# The formation energy and volume per atom of crystals of 5 elements

This table collects 13 crystals of 5 elements together with their formation energy and volume per atom. The values come from calculations with PBE+D3(BJ), run in the unnamed code.

| crystal | formation energy (eV/atom) | volume per atom (Å³) |
|---|---|---|
| Bi6Sb2Te10SeS (P1) | -0.22 | 32.4 |
| GaSb3Te2Se3S (Cm) | -0.20 | 27.2 |
| Sb3AsTe2Se3S (Cm) | -0.14 | 27.1 |
| Al3GaIn4Se6S2 (P3m1) | -0.58 | 25.9 |
| Al5GaIn6Se6S6 (P31m) | -0.62 | 25.1 |
| Ga9In3TeSe2S9 (P31m) | -0.61 | 24.0 |
| ReMo3Te3Se2S3 (Cm) | -0.52 | 20.2 |
| TaNbWSe4S2 (Cm) | -0.87 | 19.9 |
| NbW2MoSe4S4 (P-6m2) | -0.82 | 18.8 |
| Sr2CaCu2Bi2O8 (I4/mmm) | -1.71 | 14.3 |
| Sr2CaCu2Sb2O8 (I4/mmm) | -1.69 | 14.1 |
| Sr2CaFe2Sb2O8 (I4/mmm) | -1.85 | 13.8 |
| Sr2CaCu2As2O8 (I4/mmm) | -1.57 | 13.4 |

Of all the crystals in the table, Bi6Sb2Te10SeS has the largest volume per atom, 32.4 Å³, and Sr2CaCu2As2O8 has the smallest, 13.4 Å³. Crystals with a larger volume per atom mostly have a higher formation energy as well. Bi6Sb2Te10SeS and Sb3AsTe2Se3S go against this. With 32.4 Å³, Bi6Sb2Te10SeS has the larger volume per atom (for Sb3AsTe2Se3S it is 27.1 Å³), but the formation energy of Bi6Sb2Te10SeS, -0.22 eV/atom, is lower than that of Sb3AsTe2Se3S, -0.14 eV/atom. A further exception shows up when we compare Al5GaIn6Se6S6 with ReMo3Te3Se2S3. Even though Al5GaIn6Se6S6 has the larger volume per atom of the two (25.1 Å³ versus 20.2 Å³), the formation energy of Al5GaIn6Se6S6 is lower, with -0.62 eV/atom while ReMo3Te3Se2S3 reaches -0.52 eV/atom. For Sr2CaCu2As2O8 13.4 Å³, Sr2CaCu2Sb2O8 14.1 Å³, Sr2CaCu2Bi2O8 14.3 Å³, where one element moves down its group and the rest stays the same, the volume per atom grows from each crystal to the next.